# Calculated mean nearest-neighbour distance, density of states near the Fermi level and density of crystals that contain zinc

For 11 crystals that contain zinc, the mean nearest-neighbour distance, density of states near the Fermi level and density were calculated with r2SCAN, using VASP, and are collected in the following table.

| crystal | structure | mean nearest-neighbour distance (Å) | DOS within 0.2 eV of the Fermi level (states/eV per atom) | density (g/cm³) |
|---|---|---|---|---|
| NaZnSb | P4/nmm | 2.9195 | 0.08 | 4.795 |
| Zn3In | I4/mmm | 2.8922 | 0.28 | 7.508 |
| ZnInBiTe | R3m | 2.7559 | 0.03 | 6.363 |
| ZnNiAg2 | P4/mmm | 2.7381 | 0.28 | 9.709 |
| ZnCu2Ge | Heusler | 2.5903 | 0.30 | 8.226 |
| Zn6Sb3As | R-3m | 2.5874 | 0.27 | 5.893 |
| Zn4PbSe2S3 | I4mm | 2.4620 | 0.08 | 5.804 |
| ZnGeAs2 | R3m | 2.4216 | 0.13 | 5.246 |
| Zn3SnO | Pm-3m | 2.3171 | 0.35 | 7.009 |
| ZnNi3C | Pm-3m | 2.0233 | 0.78 | 8.065 |
| ZnSi2GeN4 | I-4 | 1.8577 | 0.08 | 4.620 |

The density ranges from 4.620 g/cm³ for ZnSi2GeN4 to 9.709 g/cm³ for ZnNiAg2. A tendency can be seen for the density of states near the Fermi level to be higher where the density is higher. This does not hold for ZnInBiTe and ZnGeAs2. The density of ZnInBiTe is higher (6.363 g/cm³ against 5.246 g/cm³), but its density of states near the Fermi level is lower, at 0.03 states/eV per atom against 0.13 states/eV per atom. Although their densities are nearly the same, 8.226 g/cm³ for ZnCu2Ge and 8.065 g/cm³ for ZnNi3C, the two differ clearly in density of states near the Fermi level: 0.30 states/eV per atom for ZnCu2Ge, 0.78 states/eV per atom for ZnNi3C.